The following table holds calculated band gap, lattice parameter a and maximum zone-centre phonon frequency without LO shift for 13 crystals with the cubic perovskite structure. The calculations used PBE and were run in the unnamed code.

```
crystal,band gap (eV),a (Å),"max. phonon at Γ, no LO shift (cm⁻¹)"
CsCaCl3,5.34,5.465,235.82
RbZnF3,3.70,4.188,330.52
AlRuO3,0.00,3.705,754.11
BaLiF3,6.67,4.036,347.56
BaMoO3,0.00,4.060,511.67
YVO3,0.00,3.823,677.94
BaSnO3,0.48,4.176,567.96
SrTiO3,1.84,3.936,508.96
KTaO3,2.16,4.024,503.20
YTiO3,0.00,3.884,669.03
TiGeO3,2.00,3.880,539.79
CaLiF3,6.49,3.761,535.27
CsSnBr3,0.68,5.910,40.16
```

With 754.11 cm⁻¹, AlRuO3 has the highest maximum zone-centre phonon frequency without LO shift of all, while the maximum zone-centre phonon frequency without LO shift of CsSnBr3, 40.16 cm⁻¹, is the lowest in the table. In most cases, where the lattice parameter a is larger, the maximum zone-centre phonon frequency without LO shift is lower. BaSnO3 and SrTiO3 go against this tendency: BaSnO3 has the larger lattice parameter a of the two (4.176 Å against 3.936 Å), yet its maximum zone-centre phonon frequency without LO shift, 567.96 cm⁻¹, is higher than that of SrTiO3, 508.96 cm⁻¹. The comparison of YTiO3 with CaLiF3 gives one more exception. The lattice parameter a is larger for YTiO3 (3.884 Å) than for CaLiF3 (3.761 Å), whereas YTiO3's maximum zone-centre phonon frequency without LO shift of 669.03 cm⁻¹ is higher than the 535.27 cm⁻¹ found for CaLiF3. The 8 crystals that contain oxygen have a mean maximum zone-centre phonon frequency without LO shift of 591.58 cm⁻¹, the others one of 297.87 cm⁻¹.